## Calculated maximum atomic spin moment and density of states near the Fermi level for films that contain palladium

The values of maximum atomic spin moment and density of states near the Fermi level shown here for 11 films that contain palladium were obtained from calculations with PBE, run in VASP.

| crystal | crystal structure | film | max. spin moment of an atom (μB) | DOS within 0.2 eV of the Fermi level (states/eV per atom) |
|---|---|---|---|---|
| MnZnPd2(110) | Pmmm | 4.5 Å | 4.0 | 0.4 |
| MnAlNiPd(110) | P4mm | 4.2 Å | 3.9 | 0.6 |
| FePd(10-10) | R-3m | 4.7 Å | 3.0 | 0.8 |
| Fe2Ni2Pd(001) | – | 13 Å, Pd at the surface | 2.9 | 0.9 |
| Fe2PdPt(110) | Pmmm | 8.8 Å | 3.1 | 0.9 |
| MnCoNiPd(110) | Pmm2 | 4.3 Å | 3.8 | 1.1 |
| Fe3CoNiPd(010) | Amm2 | 5.6 Å | 3.0 | 1.1 |
| NiAu2Pd(110) | P4/mmm | 6.2 Å | 0.7 | 1.3 |
| Ni2PdPt(100) | – | 9 Å, Pd at the surface | 0.9 | 1.5 |
| Ni2Pd(10-10) | CdI2 type | 4.6 Å | 0.9 | 1.8 |
| Ni3Pd(111) | Cu3Au type | 4.2 Å | 0.8 | 1.8 |

In most pairs of crystals, the one with the higher density of states near the Fermi level has the smaller maximum atomic spin moment. The comparison of MnCoNiPd(110) with FePd(10-10) runs against the tendency: the density of states near the Fermi level of MnCoNiPd(110) is higher (1.1 states/eV per atom against 0.8 states/eV per atom), whereas its maximum atomic spin moment is larger (3.8 μB against 3.0 μB). Among the 3 crystals that contain manganese, the maximum atomic spin moment averages 3.9 μB. For the remaining crystals, the average is 1.9 μB.